## Calculated Poisson's ratio and mean nearest-neighbour distance for crystals that contain tellurium

Logged here are 16 crystals that contain tellurium with their Poisson's ratio and mean nearest-neighbour distance, computed at the PBEsol level using VASP.

```
crystal	Poisson's ratio	mean nearest-neighbour distance (Å)
Ba2TeSe (P4/mmm)	0.26	3.38
Ag4TeSe (Pc)	0.40	2.73
AlCdAgHgTe4 (I-4)	0.35	2.70
Cd2TeSe (Cm)	0.36	2.69
KNaAl2Te4 (I422)	0.26	2.84
Pb4TeSe2S (I4/mmm)	0.27	3.00
MgCd3Te2S2 (R3m)	0.36	2.59
MgZn2Te3 (P-3m1)	0.32	2.86
GeTe (rock salt)	0.18	2.95
SrTe (rock salt)	0.25	3.31
BaPbTe2 (P4/mmm)	0.29	3.36
CdTe (P3_121)	0.34	2.84
Ca3PbTe4 (Pm-3m)	0.26	3.18
Pb4TeSe3 (Cmmm)	0.26	3.06
LiGa2CuTe4 (I-4)	0.31	2.59
MgZn2CdTe4 (Pm)	0.33	2.67
```

The highest Poisson's ratio in the table belongs to Ag4TeSe (0.40), and the lowest to GeTe (0.18). Taken across the table, the crystals with the higher Poisson's ratio mostly show the smaller mean nearest-neighbour distance. Compare BaPbTe2 and GeTe. Although BaPbTe2 has the higher Poisson's ratio (0.29, with 0.18 for GeTe), its mean nearest-neighbour distance is larger, at 3.36 Å against 2.95 Å. The same happens with Ag4TeSe and LiGa2CuTe4. With 0.40 for Ag4TeSe against 0.31 for LiGa2CuTe4, Ag4TeSe has the higher Poisson's ratio, and still its mean nearest-neighbour distance (2.73 Å) is larger than that of LiGa2CuTe4 (2.59 Å). Of the crystals listed, 5 contain cadmium. Their mean Poisson's ratio is 0.35, whilst the others come to 0.28.